## Worked example: lattice parameter a, density, lattice parameter b and band gap of crystals of space group P2/c that contain oxygen

We start from 9 crystals of space group P2/c that contain oxygen. For each of them the table gives the lattice parameter a, density, lattice parameter b and band gap, calculated at the WC level with SIESTA 5.4.2.

| crystal | a (Å) | density (g/cm³) | b (Å) | band gap (eV) |
|---|---|---|---|---|
| LuTaO4 | 5.06 | 9.92 | 5.350 | 3.9 |
| LaTaO4 | 5.31 | 7.80 | 5.676 | 3.8 |
| ScNbO4 | 4.82 | 4.83 | 5.667 | 3.4 |
| YNbO4 | 5.10 | 5.63 | 5.401 | 3.2 |
| LaNbO4 | 5.30 | 6.01 | 5.674 | 3.2 |
| ZnWO4 | 4.68 | 7.88 | 5.718 | 2.8 |
| MnWO4 | 4.74 | 7.44 | 5.718 | 0.5 |
| NiWO4 | 4.53 | 8.10 | 5.643 | 0.4 |
| FeWO4 | 4.64 | 7.76 | 5.670 | 0.0 |

The lattice parameter a ranges from 4.53 Å for NiWO4 to 5.31 Å for LaTaO4. In most cases, the crystal with the larger lattice parameter a also has the larger band gap. The tendency does not hold for LaNbO4 and LuTaO4. The lattice parameter a of LaNbO4 is larger, 5.30 Å against 5.06 Å, but its band gap, 3.2 eV, is smaller than that of LuTaO4, 3.9 eV. Consider ScNbO4 4.82 Å, YNbO4 5.10 Å, LaNbO4 5.30 Å. Only one element changes, down a group, and the lattice parameter a goes up at every step. The 4 crystals that contain tungsten have a mean lattice parameter a of 4.65 Å, the others one of 5.12 Å.